### Table of densities of states near the Fermi level for crystals of the Cu3Au type

This table holds calculated densities of states near the Fermi level for 7 crystals of the Cu3Au type. The method is AM05+SOC, and the program is VASP. The crystal structures were relaxed beforehand with r2SCAN, a different method from the one used here. Mean atomic mass comes straight from the formula, not from the calculations.

| crystal | DOS within 0.2 eV of the Fermi level (states/eV per atom) | mean atomic mass (u) |
|---|---|---|
| Ni3Pd | 1.733 | 70.62 |
| CoNi3 | 1.543 | 58.75 |
| GaRu3 | 1.500 | 93.23 |
| Mn3Ga | 1.168 | 58.63 |
| FeNi3 | 0.765 | 57.98 |
| Zr3Ga | 0.728 | 85.85 |
| GaFe3 | 0.504 | 59.31 |

No clear link between the density of states near the Fermi level and the mean atomic mass shows up in these rows. The density of states near the Fermi level ranges from 0.504 states/eV per atom for GaFe3 up to 1.733 states/eV per atom for Ni3Pd.